Table of ionisation energy, band gap and electron affinity: films with (100) faces

Here we compare 9 films with (100) faces by their ionisation energy, band gap and electron affinity. The values are not measured but calculated, with HSE06@PBE in GPAW 26.7.0. The geometries were not relaxed with the method used here but beforehand with PBEsol.

```
crystal	crystal structure	film	ionisation energy (eV)	band gap (eV)	electron affinity (eV)
ZrO2(100)	Pca2_1	10.5 Å	8.54	5.5	3.1
NbAlO4(100)	C2/m	17.4 Å	8.92	5.2	3.7
Na2MgCl4(100)	Pbam	10.3 Å	7.80	5.2	2.6
LiSiNO(100)	Pca2_1	5.2 Å	6.78	4.8	2.0
YNbO4(100)	P2_1	15.3 Å	7.99	4.5	3.5
Ga2O3(100)	C2/m	17.9 Å	8.39	4.0	4.4
RbLiS(100)	P4/nmm	10.9 Å	4.62	3.2	1.4
Si2GeN4(100)	P2_1/m	13.5 Å	7.76	2.7	5.1
Te8Se(100)	C2	11.1 Å	4.98	1.0	4.0
```

No crystal in the table exceeds ZrO2(100) in band gap, which reaches 5.5 eV there, and none falls below Te8Se(100), at 1.0 eV. On the whole, the band gap is larger where the ionisation energy is higher, though the tendency is not without exceptions. The tendency has exceptions. One is Ga2O3(100), which has a higher ionisation energy than Na2MgCl4(100) (8.39 eV against 7.80 eV) but a band gap of 4.0 eV, smaller than the 5.2 eV of Na2MgCl4(100). Although Na2MgCl4(100) and Si2GeN4(100) are almost alike in ionisation energy (7.80 eV against 7.76 eV), they are clearly apart in band gap, with 5.2 eV and 2.7 eV.